**Gap between filled and empty levels and maximum atomic spin moment of point defects in crystals that contain potassium**

The table below lists gap between filled and empty levels and maximum atomic spin moment for 11 point defects in crystals that contain potassium, calculated with PBEsol in CP2K 2026.2. Before these calculations, the structures were relaxed with r2SCAN, which is not the method used here.

```
crystal,crystal structure,defect,gap between filled and empty levels (eV),max. spin moment of an atom (μB)
K2MoO4,spinel,"Mo vacancy, cell of 27 atoms",2.1,1.477
KCrO2,C2/m,"H interstitial, cell of 33 atoms",0.9,3.617
K2BrCl,R-3m,"O-doped, cell of 28 atoms",0.8,0.999
K2CO3,C2/c,"Cu interstitial, cell of 37 atoms",0.6,0.636
K2PdCl4,P4/mmm,"Cl vacancy, cell of 27 atoms",0.4,0.663
KNbO3,Amm2,"N-doped, cell of 40 atoms",0.3,0.794
K2WO4,C2/m,"Ta-doped, cell of 28 atoms",0.1,0.561
K3AuGe4,Pmmn,"Au-on-Ge antisite (site 2 of 2), cell of 32 atoms",0.0,0.216
KTaO3,cubic perovskite,"Ta vacancy, cell of 34 atoms",0.0,0.654
K3TaO8,I-42m,"K vacancy (4-fold site), cell of 23 atoms",0.0,0.120
K3Ag3As2,R-3m,"Si-doped, cell of 32 atoms",0.0,0.452
```

In general, the gap between filled and empty levels is larger where the maximum atomic spin moment is larger. One departure from this concerns N-doped KNbO3 and the Cu interstitial in K2CO3. Although the maximum atomic spin moment of N-doped KNbO3 is larger, at 0.794 μB against 0.636 μB, its gap between filled and empty levels is smaller, at 0.3 eV against 0.6 eV.